## Computed elastic constant C12, formation energy and mean nearest-neighbour distance, crystals of space group P4/mmm that contain rhodium

Entries: 11 crystals of space group P4/mmm that contain rhodium. Columns: elastic constant C12, formation energy and mean nearest-neighbour distance, as calculated with SevenNet-l3i5 in SevenNet.

| crystal | C12 (GPa) | formation energy (eV/atom) | mean nearest-neighbour distance (Å) |
|---|---|---|---|
| NbRhIr2 | 232.2 | −0.55 | 2.7693 |
| TaCo2Rh | 183.1 | −0.34 | 2.6192 |
| Al4CoCu2Rh | 157.7 | −0.56 | 2.5362 |
| Al2PtRh | 206.7 | −1.04 | 2.6267 |
| Ga2PtRh | 183.3 | −0.59 | 2.6781 |
| Al4CoRhIr2 | 177.8 | −0.91 | 2.5506 |
| NbNi2Rh | 205.4 | −0.33 | 2.6697 |
| NbCo2Rh | 179.2 | −0.24 | 2.6216 |
| AlCuRh2 | 85.9 | −0.56 | 2.5896 |
| Al4Fe2CoRh | 171.2 | −0.64 | 2.4947 |
| Ti2PtRh | 201.2 | −0.83 | 2.7313 |

The elastic constant C12 ranges from 85.9 GPa for AlCuRh2 to 232.2 GPa for NbRhIr2. Where the mean nearest-neighbour distance is larger, the elastic constant C12 is higher in most cases. Ga2PtRh and Al2PtRh run against this: Ga2PtRh has the larger mean nearest-neighbour distance (2.6781 Å against 2.6267 Å), yet its elastic constant C12 is lower, 183.3 GPa against 206.7 GPa. Of the entries, 5 contain aluminium. Their elastic constant C12 averages 159.9 GPa, that of the others 197.4 GPa.